We calculate volume per atom and density for 14 crystals that contain selenium with PBE, using VASP, and list them below. The calculations do not produce the mean atomic mass. The formula determines it.

```
crystal,structure,volume per atom (Å³),density (g/cm³),mean atomic mass (u)
ZnBe4Se,P-6m2,13.9,4,30
Ge3Se4,Pm-3m,25.2,5,76
Mg3Se4,Cmmm,22.1,4,56
Zr3SnSe,Cmmm,29.8,5,94
Sn4Se3S,Pm,27.7,6,93
Al3SiSe,P3m1,20.3,3,38
ZnBe5Se6,P31m,18.3,4,49
AsSe4,I4/m,26.0,5,78
Si2Se,Pn-3m,30.2,2,45
ZnSe,I-4m2,23.5,5,72
Si2Sb2Se,I4/mmm,22.1,6,76
Be2Se,Cmmm,13.6,4,32
Mg3CdSe4,P4/mmm,21.9,5,63
Zn2CdSe3,P4/mmm,38.7,3,80
```

As a rule, where the mean atomic mass is higher, the volume per atom is larger too. Not every pair follows the rule. The mean atomic mass of Si2Sb2Se is higher than that of Si2Se, 76 u against 45 u, yet its volume per atom, 22.1 Å³, is smaller than that of Si2Se, 30.2 Å³. The volume per atom is largest for Zn2CdSe3, at 38.7 Å³, and smallest for Be2Se, at 13.6 Å³. Crystals that contain beryllium (3 in the table) average 15.3 Å³ in volume per atom, against 26.1 Å³ for the others.